# Band gaps of crystals that contain oxygen

For 16 crystals that contain oxygen, the band gaps given below were obtained from RPBE calculations performed with GPAW. These calculations were performed on structures relaxed earlier with PBE. The mean atomic mass is not a calculated quantity but follows directly from the chemical formula.

```
crystal             mean atomic mass (u)  band gap (eV)
Ba2TaAlO6 (P4/mmm)                  57.9            1.0
Sr2TaSnO6 (C2/m)                    57.1            0.0
LaLuGa2O6 (P4/mmm)                  54.9            3.2
CuSnO2 (Pm)                         53.6            0.0
Hf2SiSnO8 (P-1)                     52.6            3.0
LaAl2BiO6 (P-3m1)                   49.8            2.3
LiTaO3 (Pnma)                       47.2            2.6
LiTaO3 (R3c)                        47.2            3.7
Mn4HgO8 (C2/m)                      42.2            0.2
MgCdO2 (P4/mmm)                     42.2            0.4
CuO (P4_2/mmc)                      39.8            0.0
Sn2CO6 (C222)                       38.4            1.7
TiNbV2O8 (Pm)                       30.9            0.0
P2TeO8 (Pnnm)                       28.9            0.0
MgSO (R3)                           24.1            2.2
Mg2SiO4 (I4/mmm)                    20.1            3.7
```

We find no systematic dependence of the mean atomic mass on the band gap among these crystals.